For this table I ran VASP with r2SCAN on 9 point defects in crystals that contain nitrogen and took their change in volume per atom and density of states near the Fermi level from the output.

| crystal | crystal structure | defect | change in volume (%) | DOS within 0.4 eV of the Fermi level (states/eV per atom) |
|---|---|---|---|---|
| Zr2HfCN2 | P3m1 | P-doped, cell of 24 atoms | 4.257 | 0.286 |
| ZrTiCN | R3m | Si-doped, cell of 28 atoms | 4.048 | 0.305 |
| Ti2InN | P6_3/mmc | S-doped, cell of 32 atoms | 3.110 | 0.525 |
| ZrHfN2 | Pmma | 12.5% Pb | 2.890 | 0.242 |
| Nb4N5 | I4/m | 5% P | 2.883 | 0.263 |
| La3InN | Pm-3m | 25% C | 1.528 | 0.472 |
| Zr2Hf5N7 | R-3m | 4.76% C | 0.390 | 0.291 |
| Ti2CN | R-3m | O-doped, cell of 28 atoms | 0.308 | 0.319 |
| ZrHf3N4 | Pm-3m | O-doped, cell of 32 atoms | 0.224 | 0.290 |

I get the highest density of states near the Fermi level for S-doped Ti2InN (0.525 states/eV per atom) and the lowest density of states near the Fermi level for ZrHfN2 with 12.5% Pb (0.242 states/eV per atom). There is no pattern I can make out linking change in volume per atom to density of states near the Fermi level for these crystals. The 5 crystals that contain zirconium have a mean density of states near the Fermi level of 0.283 states/eV per atom. For the others it is 0.395 states/eV per atom.